Ionisation energy and band gap for a set of films with (001) faces

The following 10 films with (001) faces were calculated with HSE06@PBE, using GPAW 26.7.0. For each crystal the table shows the ionisation energy and band gap. The crystal structures had been relaxed with PBEsol before these calculations.

```
crystal,crystal structure,film,ionisation energy (eV),band gap (eV)
PbTe(001),rock salt,19.3 Å,4.8,1.36
AgAsO2(001),C2,18.9 Å,6.1,3.48
AlGaO3(001),C2/m,5.6 Å,8.0,3.91
NbGaO4(001),C2/m,6.3 Å,8.1,5.55
NaF(001),rock salt,9.3 Å,8.6,7.73
SiGe(001),C2/m,"6.7 Å, H-capped",5.4,2.20
HfO2(001),Pbca,15.1 Å,8.4,5.02
SnO2(001),rutile,4.8 Å,7.6,2.02
Na2SO4(001),Fddd,9.3 Å,8.3,6.56
BaSe(001),rock salt,16.4 Å,4.8,2.69
```

- The band gap and the ionisation energy tend to go together in this table: a larger band gap usually comes with a higher ionisation energy.
- The trend does not hold for BaSe(001) and SnO2(001). The band gap is 2.69 eV for BaSe(001) and 2.02 eV for SnO2(001), while the ionisation energy is 4.8 eV and 7.6 eV respectively, so the ionisation energy of BaSe(001) is lower.
- Averaged over the 6 crystals that contain oxygen, the ionisation energy is 7.8 eV. For the remaining crystals the mean is 5.9 eV.